I ran PBEsol calculations in Quantum ESPRESSO for 14 point defects in crystals that contain magnesium, and the table gives the resulting maximum gap near the Fermi level and maximum atomic spin moment.

```
crystal      crystal structure                               defect  max. gap near the Fermi level (eV)  max. spin moment of an atom (μB)
Mg4ZnO5                   C2/m                               25% Li                               3.897                              0.29
MgTiO3                     R-3           Al-doped, cell of 40 atoms                               3.497                              0.10
Mg3B2O6                   Pnnm                             12.5% Hg                               3.436                              0.43
MgSiN2                   I-42d  Mg-on-Si antisite, cell of 32 atoms                               3.252                              0.22
MgIBr                        –    Te-doped, sheet, cell of 36 atoms                               2.914                              0.32
Mg3MoN4                 Pmn2_1           Ga-doped, cell of 32 atoms                               2.850                              0.10
MgGeO3                    C2/m                               25% In                               2.435                              0.33
Mg2ZnO3                     Cc         Zn vacancy, cell of 35 atoms                               2.374                              0.37
Mg3H3N                   Pm-3m           Cu-doped, cell of 28 atoms                               1.976                              0.40
Mg8Se5S3                   R3m                             11.1% As                               1.657                              0.32
MgTiGeO5                  Amm2           Cu-doped, cell of 48 atoms                               1.239                              0.58
MgMnO2                    C2/m  Mn-on-Mg antisite, cell of 32 atoms                               0.981                              4.01
Mg3Zn3Se4S2              P-4m2                             16.7% Fe                               0.592                              3.12
MgZn5O6                   P3m1           Cu-doped, cell of 36 atoms                               0.216                              0.55
```

- There is a general tendency for the maximum atomic spin moment to be smaller in crystals whose maximum gap near the Fermi level is larger, with some departures.
- One departure from the trend: Mg3B2O6 with 12.5% Hg has a larger maximum gap near the Fermi level than Mg8Se5S3 with 11.1% As (3.436 eV versus 1.657 eV), while its maximum atomic spin moment is larger (0.43 μB versus 0.32 μB).
- The same departure from the tendency appears for Mg4ZnO5 with 25% Li and Ga-doped Mg3MoN4. Although Mg4ZnO5 with 25% Li has the larger maximum gap near the Fermi level of the two (3.897 eV versus 2.850 eV), its maximum atomic spin moment is larger: 0.29 μB against 0.10 μB.